**Table of minimum direct gap and mean nearest-neighbour distance for single layers that contain sulfur**

This table lists the minimum direct gap and mean nearest-neighbour distance of 8 single layers that contain sulfur. All values were calculated with r2SCAN+D4 in the unnamed code.

```
crystal     minimum direct gap (eV)  mean nearest-neighbour distance (Å)
InS                            2.67                                 2.53
GaInS2                         2.51                                 2.43
In6Te2Se3S                     2.02                                 2.64
In2SeS                         2.19                                 2.58
Bi4SeS5                        1.68                                 2.78
In4TeSeS2                      1.83                                 2.58
Ga4TeSeS2                      1.97                                 2.39
Cu2SO4                         2.71                                 1.59
```

Bi4SeS5 has the largest mean nearest-neighbour distance in the table, at 2.78 Å. Cu2SO4 has the smallest mean nearest-neighbour distance, at 1.59 Å. The minimum direct gap and the mean nearest-neighbour distance mostly move in opposite directions here. Where the minimum direct gap is larger, the mean nearest-neighbour distance is usually smaller. Take InS and Ga4TeSeS2. The minimum direct gap of InS is larger, 2.67 eV against 1.97 eV. But its mean nearest-neighbour distance is larger, 2.53 Å against 2.39 Å. InS and Cu2SO4 have nearly the same minimum direct gap, 2.67 eV and 2.71 eV. Their mean nearest-neighbour distance differs clearly: 2.53 Å against 1.59 Å.